**Crystals of space group Cmmm compared by minimum direct gaps**

We calculate the minimum direct gaps of 9 crystals of space group Cmmm. We use PBE0@PBE and run the calculations in GPAW. The table below shows the results. All structures are first relaxed with LDA. Only then do we compute the values. We list the mean atomic mass for comparison. It comes from the formula, not from the calculations.

```
crystal   minimum direct gap (eV)  mean atomic mass (u)
SiGeO4                        6.1                    27
ZrSiO4                        4.2                    31
K2WGeF12                      5.1                    35
K2WSnF12                      5.5                    38
HfSiO4                        4.5                    45
HfGeO4                        4.3                    53
ZrHfO4                        6.5                    56
HfSnO4                        5.1                    60
Ta2O5                         5.2                    63
```

The minimum direct gap ranges from 4.2 eV for ZrSiO4 to 6.5 eV for ZrHfO4. In this table the mean atomic mass and the minimum direct gap show no clear relation. The series HfSiO4 4.5 eV, HfGeO4 4.3 eV, HfSnO4 5.1 eV changes one element down a group. The minimum direct gap rises at some steps and falls at others.